For 9 crystals that contain bromine, the band gaps were calculated with r2SCAN. The calculations were performed with GPAW 26.7.0, and the results are collected in the table. The geometries were not relaxed in these calculations but had been optimized earlier with PBEsol. The column for the mean atomic mass contains no calculated results, since this quantity is determined by the formula.

```
crystal     structure  mean atomic mass (u)  band gap (eV)
LiBr        rock salt                  43.4            6.1
LuCuBrN          P3m1                  83.1            2.2
Li3Ag3I5Br       P3m1                  88.2            2.0
CsTiTlBr6        P3m1                  96.1            1.8
Ag3BrCl2       I4/mmm                  79.1            1.1
Cu2BrCl         P-4m2                  60.6            1.0
Ag2BrCl          Amm2                  82.8            0.9
Cs2GeSnBr6     P4/mmm                  93.7            0.0
Co2BrN          P-4m2                  52.9            0.0
```

When the crystals are compared by mean atomic mass, no consistent trend in the band gap is observed.